Bulk modulus, density and longitudinal speed of sound in crystals of space group R3m that contain tellurium

The table lists bulk modulus, density and longitudinal speed of sound for 13 crystals of space group R3m that contain tellurium. All values were calculated with PET-OMAD-S in UPET.

| crystal | bulk modulus (GPa) | density (g/cm³) | longitudinal speed of sound (km/s) |
|---|---|---|---|
| Zn3Be2TeS4 | 74.41 | 4.157 | 5.461 |
| Mg2TeS | 42.25 | 3.141 | 4.369 |
| Zn3Cd2TeS4 | 60.36 | 4.916 | 4.213 |
| ZnInPTe | 55.59 | 5.277 | 4.134 |
| ZnInAsTe | 49.87 | 5.635 | 3.795 |
| MgCd3Te2S2 | 46.77 | 4.905 | 3.670 |
| ZnInSbTe | 43.41 | 5.662 | 3.589 |
| AgSbTeSe | 61.34 | 7.315 | 3.483 |
| ZnCd3Te3Se | 44.07 | 5.781 | 3.354 |
| Cd2Pb3Te2S3 | 55.76 | 7.645 | 3.286 |
| GaHgSbTe | 43.19 | 6.884 | 3.138 |
| AuSbTe2 | 64.86 | 9.046 | 3.134 |
| ZnInBiTe | 38.08 | 6.498 | 3.056 |

The longitudinal speed of sound ranges from 3.056 km/s for ZnInBiTe to 5.461 km/s for Zn3Be2TeS4. Mostly, the density is lower in crystals whose longitudinal speed of sound is higher.

Cd2Pb3Te2S3 and ZnInBiTe go against this. Cd2Pb3Te2S3 has the higher longitudinal speed of sound (3.286 km/s against 3.056 km/s), yet its density is higher: 7.645 g/cm³ against 6.498 g/cm³. Likewise, ZnInPTe does not follow the rule when set against MgCd3Te2S2. Its longitudinal speed of sound is higher (4.134 km/s against 3.670 km/s), but its density is higher (5.277 g/cm³ against 4.905 g/cm³). Down the group the longitudinal speed of sound drops without a break: ZnInPTe 4.134 km/s, ZnInAsTe 3.795 km/s, ZnInSbTe 3.589 km/s, ZnInBiTe 3.056 km/s. Mean longitudinal speed of sound: 4.200 km/s for the 5 crystals that contain sulfur, 3.460 km/s for the others.